We report the surface energy, density of states near the Fermi level and work function of 14 films with (111) faces, calculated at the PBE level with Quantum ESPRESSO.

```
crystal,crystal structure,film,surface energy (J/m²),DOS within 0.2 eV of the Fermi level (states/eV per atom),work function (eV)
NiSi2(111),fluorite,9.4 Å,1.0,0.4,4.520
InAg3(111),Cu3Au type,9.8 Å,0.6,0.4,4.357
Ir2P(111),antifluorite,6.5 Å,1.8,0.5,4.906
LaBi3(111),Cu3Au type,11.6 Å,0.4,0.6,3.846
TiH2(111),fluorite,5.1 Å,1.3,0.7,4.163
Mo(111),bcc,8.2 Å,3.1,0.8,4.043
FePd3(111),Cu3Au type,9.0 Å,1.4,0.8,4.951
FeNi3(111),Cu3Au type,10.2 Å,2.0,0.8,5.049
Co(111),fcc,14.2 Å,2.1,1.1,5.037
InNi3(111),Cu3Au type,6.5 Å,1.3,1.2,4.620
Nb(111),bcc,10.5 Å,2.4,1.3,3.844
Ta(111),bcc,12.5 Å,2.7,1.3,3.820
Ir(111),fcc,6.7 Å,2.3,1.3,5.345
Ru(111),fcc,13.2 Å,2.4,1.3,4.973
```

Crystals with a higher surface energy tend to have a higher density of states near the Fermi level as well. For Mo(111) and Ir(111) the pattern is reversed: Mo(111) leads in surface energy (3.1 J/m² against 2.3 J/m²), yet its density of states near the Fermi level is lower (0.8 states/eV per atom against 1.3 states/eV per atom). The surface energy is highest for Mo(111) (3.1 J/m²) and lowest for LaBi3(111) (0.4 J/m²).